### Table of volume per atom and density for crystals of space group P4/mmm

I used the unnamed code with PBE to calculate the volume per atom and density for 11 crystals of space group P4/mmm. The table gives the values I obtained. The column with the mean atomic mass only depends on the formula, so it is not a calculated result.

```
crystal,mean atomic mass (u),volume per atom (Å³),density (g/cm³)
InGe2O2,58,21.07,4.60
Sc2SnS,60,23.20,4.31
Y3NbO2,65,25.00,4.34
TaC2,68,16.45,6.90
NiRu,80,12.40,10.70
Hf5AlN6,84,11.35,12.23
Ta3RhN4,88,11.22,12.98
CdSe,96,24.37,6.52
HfPdSe2,111,20.53,8.96
IrS,112,14.15,13.16
CdBi3O,151,28.24,8.88
```

Of all the crystals in the table, CdBi3O has the largest volume per atom (28.24 Å³) and Ta3RhN4 the smallest (11.22 Å³). When I compared the volume per atom with the density, a larger volume per atom was most of the time linked to a lower density.

I noticed at least one case that does not fit. With 28.24 Å³, the volume per atom of CdBi3O is larger than the 21.07 Å³ of InGe2O2, but the density of CdBi3O is higher, at 8.88 g/cm³ against 4.60 g/cm³. The higher density of CdBi3O compared with InGe2O2 comes from its heavier atoms, 151 u on average against 58 u. This more than makes up for its larger volume per atom, since density is mean atomic mass over volume per atom. For the 3 crystals that contain oxygen, I got a mean volume per atom of 24.77 Å³, compared with 16.71 Å³ for all other crystals in the table.

I should mention that volumes from PBE are usually slightly larger than measured, which makes the densities slightly too low.